Here we look at 12 crystals of space group P4/mmm. Their minimum direct gap and mean nearest-neighbour distance were calculated with PBE+rVV10L, using VASP 6.6.1, and are collected in the table. The mean atomic mass is not a result of the calculations. It follows directly from the chemical formula.

```
crystal     mean atomic mass (u)  minimum direct gap (eV)  mean nearest-neighbour distance (Å)
Ca3BN3                      24.7                     0.48                                 1.90
LiGaO2                      27.2                     0.90                                 1.92
Sr2TiSnO6                   43.8                     2.26                                 2.14
HfTiPb2O6                   73.7                     1.63                                 2.15
ZrTiPb2O6                   64.9                     1.63                                 2.15
Ba2TaGaO6                   62.1                     1.70                                 2.16
KScHf2O6                    53.7                     2.12                                 2.18
KHf2BiO6                    70.1                     2.75                                 2.21
KLaHf2O6                    63.1                     3.67                                 2.21
Ba3Hf2SnO9                  68.8                     2.71                                 2.26
Ba3ZrHf2O9                  66.9                     3.51                                 2.27
Ba3Hf2PbO9                  74.7                     1.05                                 2.28
```

In this set, no crystal has a mean nearest-neighbour distance above that of Ba3Hf2PbO9 (2.28 Å), and none has one below that of Ca3BN3 (1.90 Å). Crystals with a higher mean atomic mass mostly have a larger mean nearest-neighbour distance as well. A case that runs against it is HfTiPb2O6, whose mean atomic mass of 73.7 u exceeds the 63.1 u of KLaHf2O6, while its mean nearest-neighbour distance of 2.15 Å is smaller than the value for KLaHf2O6, 2.21 Å. We see the same departure from the trend for ZrTiPb2O6 and KScHf2O6. Although ZrTiPb2O6 has a higher mean atomic mass than KScHf2O6 (64.9 u versus 53.7 u), its mean nearest-neighbour distance (2.15 Å) is smaller than that of KScHf2O6 (2.18 Å). It is worth remembering that calculations like these do not show which of the crystals can be made. Some exist only on paper.